To get a feel for how such data can be read, we start from a table of 12 crystals that contain oxygen. Their band gaps were calculated with HSE06 in VASP. The geometry of each crystal was taken from a previous relaxation, which used PBE as its method. The mean atomic mass in the table is not a result of the calculations. It follows directly from the chemical formula.

\begin{tabular}{lrrr}
\hline
crystal & structure & band gap (eV) & mean atomic mass (u) \\
\hline
AlHO2 & Pnma & 7.375 & 15.00 \\
SiO2 & P6\_3/mmc & 7.106 & 20.03 \\
SiO2 & P6\_322 & 7.227 & 20.03 \\
TiSiO4 & F-43m & 5.777 & 23.32 \\
TiO2 & P2\_1/c & 3.796 & 26.62 \\
YGa3B4O12 & R32 & 6.342 & 26.67 \\
NaLaTi2O6 & I-42m & 3.460 & 35.36 \\
MgZn3O4 & Pm-3m & 2.737 & 35.56 \\
ZrSnO4 & I4\_1/amd & 4.137 & 45.66 \\
BaSrSnPbO6 & P3m1 & 3.061 & 64.69 \\
La4N2O3 & Pnnm & 2.751 & 70.18 \\
Ba2TaBiO6 & R-3 & 3.655 & 76.06 \\
\hline
\end{tabular}

The mean atomic mass and the band gap generally move in opposite directions here: where the mean atomic mass is higher, the band gap is usually smaller. We should not expect the rule to hold for every pair. For Ba2TaBiO6 and MgZn3O4, the mean atomic mass values are 76.06 u and 35.56 u, so Ba2TaBiO6 has the higher one, but the band gap values are 3.655 eV and 2.737 eV, and the band gap of Ba2TaBiO6 is larger.

Calculations like these cannot tell us whether every one of these crystals can actually be made, and some of them exist only on paper.